# Computed minimum optical phonon frequency and lattice parameter a for a set of crystals with the antifluorite structure

Using SevenNet with SevenNet-0, I calculated the minimum optical phonon frequency and lattice parameter a of 9 crystals with the antifluorite structure, and these are the values.

```
crystal,min. optical phonon at Γ (cm⁻¹),a (Å)
V2Ni,176,5.56
V2Co,151,5.54
Co2P,212,5.17
Mg2Sb,145,6.88
Rb2S,66,7.84
Rb2Te,51,8.61
Pd2Si,168,5.74
Fe2Ni,185,5.43
Ga2Pt,131,6.00
```

As a tendency, the crystals whose minimum optical phonon frequency is higher have a smaller lattice parameter a. Compared with V2Co, V2Ni has a higher minimum optical phonon frequency (176 cm⁻¹ against 151 cm⁻¹) and still a lattice parameter a that is larger (5.56 Å against 5.54 Å). Of all entries, Rb2Te shows the largest lattice parameter a, at 8.61 Å, while the smallest lattice parameter a belongs to Co2P, at 5.17 Å.